Calculated maximum zone-centre phonon frequency without LO shift and bulk modulus for crystals that contain phosphorus

This entry records maximum zone-centre phonon frequency without LO shift and bulk modulus for 7 crystals that contain phosphorus. None of the values are measured: each comes from a PET-OMat-S calculation in UPET 0.3.1.

```
crystal	max. phonon at Γ, no LO shift (cm⁻¹)	bulk modulus (GPa)
In5SbP4 (I-4m2)	300.42	52.09
In8SbAs2P5 (R3m)	306.47	50.96
MnCrBiP (P3m1)	327.39	62.86
AlInSbP (Pmm2)	351.59	52.62
FeMoPbP (Pm)	394.66	89.53
NbSiP (P4/nmm)	439.70	172.67
PtP2 (C2/c)	470.10	125.72
```

There is a general tendency in the table for a higher bulk modulus to go with a higher maximum zone-centre phonon frequency without LO shift, although it does not hold for every pair. In5SbP4 goes against this: its bulk modulus is higher than that of In8SbAs2P5 (52.09 GPa against 50.96 GPa), yet its maximum zone-centre phonon frequency without LO shift is lower (300.42 cm⁻¹ against 306.47 cm⁻¹).